# Calculated band gap, electron affinity and ionisation energy of films with (10-10) faces

The table below lists the band gap, electron affinity and ionisation energy of 6 films with (10-10) faces, all calculated with revPBE+D3(BJ) in GPAW. The atomic positions and cell shapes had already been relaxed with PBE before the present calculations.

```
crystal	crystal structure	film	band gap (eV)	electron affinity (eV)	ionisation energy (eV)
GaN(10-10)	wurtzite	8.4 Å	1.579	3.949	5.5
InP(10-10)	wurtzite	3.6 Å	1.921	3.255	5.2
Li4ICl3(10-10)	–	14 Å, I at the surface	3.701	1.731	5.4
Li4BrCl3(10-10)	–	14 Å, Br at the surface	5.066	1.436	6.5
LiCl(10-10)	–	14 Å, Cl at the surface	5.995	1.097	7.1
Li4Cl3F(10-10)	–	14 Å, F at the surface	6.152	0.537	6.7
```

The electron affinity and the ionisation energy run roughly against each other: a larger electron affinity usually comes with a lower ionisation energy. GaN(10-10) and InP(10-10) go against this trend. GaN(10-10) has the larger electron affinity of the two (3.949 eV against 3.255 eV), yet its ionisation energy, 5.5 eV, is higher than that of InP(10-10), 5.2 eV.